## Computed density of states near the Fermi level and mean nearest-neighbour distance of films that contain gold

The table lists the density of states near the Fermi level and mean nearest-neighbour distance of 11 films that contain gold, calculated with PBEsol in GPAW 26.7.0.

```
crystal          crystal structure                     film  DOS within 0.2 eV of the Fermi level (states/eV per atom)  mean nearest-neighbour distance (Å)
Hf2Au(110)                       –   9 Å, Au at the surface                                                      1.323                                2.862
CoAuSiGe(100)               Pmn2_1                    7.1 Å                                                      0.502                                2.297
AuBiTe4(100)                  P2/m                   11.7 Å                                                      0.478                                2.788
Al4CuAu(100)                  I422                    6.2 Å                                                      0.469                                2.482
Cu2Au2SnPb(001)                  –  13 Å, Pb at the surface                                                      0.422                                2.713
In4Au(100)                    C2/m                   12.1 Å                                                      0.419                                2.882
YAuPb(110)            half-Heusler                   14.3 Å                                                      0.390                                2.884
Li2AgAu2(0001)                   –  12 Å, Li at the surface                                                      0.380                                2.670
GaAu(001)                        –  13 Å, Ga at the surface                                                      0.342                                2.604
MgAu(110)                        –   9 Å, Au at the surface                                                      0.332                                2.784
Cu2AgAu2(0001)                   –  12 Å, Cu at the surface                                                      0.312                                2.688
```

Of all entries, the highest density of states near the Fermi level belongs to Hf2Au(110) (1.323 states/eV per atom) and the lowest density of states near the Fermi level to Cu2AgAu2(0001) (0.312 states/eV per atom). In these crystals, the mean nearest-neighbour distance and the density of states near the Fermi level do not appear to be related in any clear way. A close match in mean nearest-neighbour distance between Hf2Au(110) (2.862 Å) and In4Au(100) (2.882 Å) does not extend to the density of states near the Fermi level, which is 1.323 states/eV per atom and 0.419 states/eV per atom respectively.